Density, band gap and mean nearest-neighbour distance of crystals of three elements

Below you'll find the density, band gap and mean nearest-neighbour distance of 15 crystals of three elements. Everything was calculated in the unnamed code at the r2SCAN+D3(BJ) level. The mean atomic mass is fixed by the formula alone and isn't an output of the calculations.

| crystal | density (g/cm³) | band gap (eV) | mean atomic mass (u) | mean nearest-neighbour distance (Å) |
|---|---|---|---|---|
| Bi4Te3Se3 (R-3m) | 7.6 | 0.60 | 146 | 2.995 |
| BaClF (P4/nmm) | 4.6 | 5.93 | 64 | 2.829 |
| Sc2TeSe (P3m1) | 5.0 | 0.00 | 74 | 2.783 |
| NaAuSe (P6_3/mmc) | 7.5 | 0.00 | 100 | 2.766 |
| In2TeSe (Cm) | 5.5 | 0.79 | 109 | 2.699 |
| K4Se5S (Cm) | 3.3 | 1.04 | 58 | 2.683 |
| ZrHfSe4 (P2/m) | 6.4 | 0.67 | 98 | 2.671 |
| AlAgTe2 (I-42d) | 5.4 | 1.77 | 98 | 2.660 |
| Zn3CdSe4 (P-43m) | 5.5 | 1.64 | 78 | 2.473 |
| LiZnP (half-Heusler) | 3.8 | 1.54 | 34 | 2.451 |
| ReMo3S8 (Pmm2) | 5.7 | 0.00 | 61 | 2.389 |
| Sc3InN4 (P-6m2) | 4.7 | 1.75 | 38 | 2.143 |
| AlAgO2 (P6_3/mmc) | 6.4 | 1.94 | 42 | 1.959 |
| LiTaO3 (R-3c) | 7.5 | 3.81 | 47 | 1.954 |
| H8C13O (P2/c) | 1.5 | 2.71 | 8 | 1.165 |

Roughly speaking, crystals with a larger mean nearest-neighbour distance tend to have a higher mean atomic mass too. BaClF and ZrHfSe4 don't follow the trend. The mean nearest-neighbour distance of BaClF is 2.829 Å, that of ZrHfSe4 2.671 Å, yet BaClF has the lower mean atomic mass: 64 u against 98 u. Compare K4Se5S with Zn3CdSe4 as well: K4Se5S has a larger mean nearest-neighbour distance, 2.683 Å against 2.473 Å, and still its mean atomic mass of 58 u is lower than the 78 u we get for Zn3CdSe4.